# Indium-doped crystals that contain nitrogen, gap between filled and empty levels, distance to the site's neighbours and change in volume per atom

The table lists the gap between filled and empty levels, distance to the site's neighbours and change in volume per atom of 8 indium-doped crystals that contain nitrogen, calculated with r2SCAN in VASP.

| crystal | crystal structure | defect | gap between filled and empty levels (eV) | mean distance to neighbours (Å) | change in volume (%) |
|---|---|---|---|---|---|
| GeSnN2 | Ima2 | In-doped, cell of 32 atoms | 0.00 | 2.31 | -0.42 |
| ZnGeN2 | R-3m | In-doped, cell of 28 atoms | 0.00 | 2.26 | 3.46 |
| MgGeN2 | R-3m | In-doped, cell of 28 atoms | 0.00 | 2.25 | 4.14 |
| Hf3Si3N8 | C2 | In-doped, cell of 28 atoms | 0.00 | 2.21 | 4.53 |
| GaAl3N4 | Pmc2_1 | In-doped, cell of 32 atoms | 3.65 | 2.10 | 2.76 |
| SiGe5N8 | I-4 | In-doped, cell of 28 atoms | 0.29 | 2.09 | 3.42 |
| AlBN2 | P-4m2 | In-doped, cell of 32 atoms | 3.62 | 2.03 | 3.04 |
| BN | zinc blende | In-doped, cell of 54 atoms | 4.50 | 1.91 | 5.31 |

In most cases, a crystal whose gap between filled and empty levels is larger has a smaller distance to the site's neighbours. Compare In-doped GaAl3N4 with In-doped SiGe5N8: the gap between filled and empty levels is 3.65 eV and 0.29 eV, so In-doped GaAl3N4 has the larger gap between filled and empty levels. The distance to the site's neighbours of In-doped GaAl3N4 (2.10 Å) is nevertheless larger than that of In-doped SiGe5N8 (2.09 Å). The 4 crystals that contain germanium have a mean gap between filled and empty levels of 0.07 eV. The others have a mean of 2.94 eV.